# Calculated density of states near the Fermi level and work function for films that contain hafnium

The following table gives calculated density of states near the Fermi level and work function for 10 films that contain hafnium. The calculations used rev-vdW-DF2 and were carried out with CP2K. Structural relaxation was carried out separately, with PBEsol, before the properties were computed.

| crystal | crystal structure | film | DOS within 0.2 eV of the Fermi level (states/eV per atom) | work function (eV) |
|---|---|---|---|---|
| HfTiN(010) | Cmmm | 7.5 Å | 0.917 | 3.68 |
| HfTaNbC3(010) | Imm2 | 4.5 Å | 0.384 | 3.58 |
| HfTaCN(11-20) | R3m | 6.3 Å | 0.407 | 4.01 |
| Hf2In4Tl(100) | – | 10 Å, Tl at the surface | 0.759 | 4.01 |
| Hf2W2N5(010) | C2/m | 8.5 Å | 0.254 | 3.35 |
| Sc2Hf3B10(11-20) | – | 8 Å, Sc at the surface | 0.386 | 3.97 |
| HfGeTe(100) | P4/nmm | 7.7 Å | 0.263 | 4.49 |
| Hf2TaSi2(100) | – | 14 Å, Hf at the surface | 0.699 | 4.20 |
| Hf3Ge2(100) | P4/mbm | 7.1 Å | 1.108 | 4.10 |
| ZrHfSe4(11-20) | R-3m | 9.9 Å | 0.157 | 5.08 |

Values of the work function lie between 3.35 eV, for Hf2W2N5(010), and 5.08 eV, for ZrHfSe4(11-20). No systematic connection between the work function and the density of states near the Fermi level is apparent in these data. The 3 crystals that contain nitrogen have a mean work function of 3.68 eV, compared with 4.20 eV for the others.